### Current results on lattice parameter b, lattice parameter c and band gap for crystals of space group Fmmm that contain selenium

I have now computed lattice parameter b, lattice parameter c and band gap for 9 crystals of space group Fmmm that contain selenium with r2SCAN, running VASP, and the results are collected in the following table.

```
crystal      b (Å)    c (Å)  band gap (eV)
GaInTeSe     11.76  11.8887           0.00
In2TeSe      11.88  11.8936           0.20
TeSe3        11.49  12.4670           0.00
Rb2Pt3Se4    11.37  13.3872           1.25
Cs2Pt3Se4    11.44  14.1112           1.51
Cs2PdPt2Se4  11.17  14.2999           0.99
Cs2Pd2PtSe4  11.38  14.4122           1.24
Cs2Pd3Se4    11.17  14.5611           1.23
Mg2SeS       10.66  15.0849           2.74
```

On the whole, a larger band gap is mostly found in the crystals whose lattice parameter c is larger. The trend fails for Cs2Pd3Se4 and Cs2Pt3Se4. Cs2Pd3Se4 leads in lattice parameter c, 14.5611 Å to 14.1112 Å, and yet its band gap of 1.23 eV is smaller than the 1.51 eV of Cs2Pt3Se4. Cs2PdPt2Se4 and Rb2Pt3Se4 break the tendency as well. In my results Cs2PdPt2Se4 has the larger lattice parameter c, 14.2999 Å against 13.3872 Å for Rb2Pt3Se4, while its band gap of 0.99 eV is smaller than the 1.25 eV I obtained for Rb2Pt3Se4.